Results for crystals of space group P3m1: transverse speed of sound and Young's modulus

The table lists transverse speed of sound and Young's modulus for 15 crystals of space group P3m1, calculated with MACE-MPA-0 in MACE.

| crystal | transverse speed of sound (km/s) | Young's modulus (GPa) |
|---|---|---|
| LaYSe3 | 1.5 | 35 |
| ZrHf2Nb3N6 | 3.2 | 270 |
| Hf2NbSiC4 | 2.3 | 106 |
| Co11Pd3 | 3.0 | 230 |
| AlNiCu2 | 2.7 | 139 |
| LuInO3 | 1.8 | 83 |
| Ni2Ru5Si2Ge2 | 1.9 | 96 |
| B3SbAsP | 3.6 | 167 |
| MnSnPN | 1.8 | 48 |
| Zn2CuO3 | 2.3 | 80 |
| Zn3TeSeS | 2.1 | 59 |
| Mg3Cd3SeS5 | 2.1 | 44 |
| AlGa2AsN2 | 2.9 | 114 |
| Si3Ge2Sn2C3 | 2.7 | 97 |
| TaSi2C3 | 3.5 | 203 |

The transverse speed of sound ranges from 1.5 km/s for LaYSe3 to 3.6 km/s for B3SbAsP. The data show a tendency for transverse speed of sound to increase with Young's modulus: entries with a higher Young's modulus mostly have a higher transverse speed of sound. The tendency does not hold for LuInO3 compared with Mg3Cd3SeS5. With Young's modulus values of 83 GPa and 44 GPa, their transverse speeds of sound are 1.8 km/s and 2.1 km/s, so the transverse speed of sound of LuInO3 is lower. Of the crystals listed, 3 contain selenium. Their mean transverse speed of sound is 1.9 km/s, against 2.6 km/s for the others.